**Calculated density of states near the Fermi level and work function of films that contain magnesium**

Calculations with PBEsol in VASP 6.6.1 provided the density of states near the Fermi level and work function for the 16 films that contain magnesium in the following table.

| crystal | crystal structure | film | DOS within 0.2 eV of the Fermi level (states/eV per atom) | work function (eV) |
|---|---|---|---|---|
| MgCuSb(110) | half-Heusler | 8.7 Å | 0.17 | 3.90 |
| Mg5Zn3Cu2O10(001) | – | 11 Å, Cu at the surface | 0.24 | 4.79 |
| LaMg2ScGa2(110) | – | 9 Å, La at the surface | 0.33 | 3.13 |
| MgHg2(001) | – | 14 Å, Hg at the surface | 0.38 | 4.12 |
| LiMg2Pt(110) | Heusler | 11.3 Å | 0.40 | 3.87 |
| Mg2CuAu(110) | – | 9 Å, Cu at the surface | 0.40 | 3.85 |
| Mg3ZnCu2O6(100) | – | 13 Å, Cu at the surface | 0.41 | 5.43 |
| MgAg3(111) | – | 7 Å, Mg at the surface | 0.45 | 4.32 |
| Li5Mg(10-10) | P-62m | 18.3 Å | 0.50 | 2.95 |
| Li5Mg2(110) | – | 11 Å, Mg at the surface | 0.54 | 3.57 |
| Li2Mg4CoAu(11-20) | R-3m | 9.0 Å | 0.57 | 3.89 |
| BaMg2Pb2(100) | P4/nmm | 7.4 Å | 0.60 | 3.62 |
| MgMnGe(100) | P4/nmm | 9.6 Å | 0.71 | 4.31 |
| MgCu2O3(100) | Pmmn | 6.0 Å | 0.76 | 4.48 |
| YMgRu(010) | Cmcm | 9.1 Å | 1.05 | 3.40 |
| MgZr3(111) | Cu3Au type | 5.1 Å | 1.55 | 4.02 |

Between density of states near the Fermi level and work function, the table shows no evident trend. Of all entries, Mg3ZnCu2O6(100) has the largest work function (5.43 eV) and Li5Mg(10-10) the smallest (2.95 eV).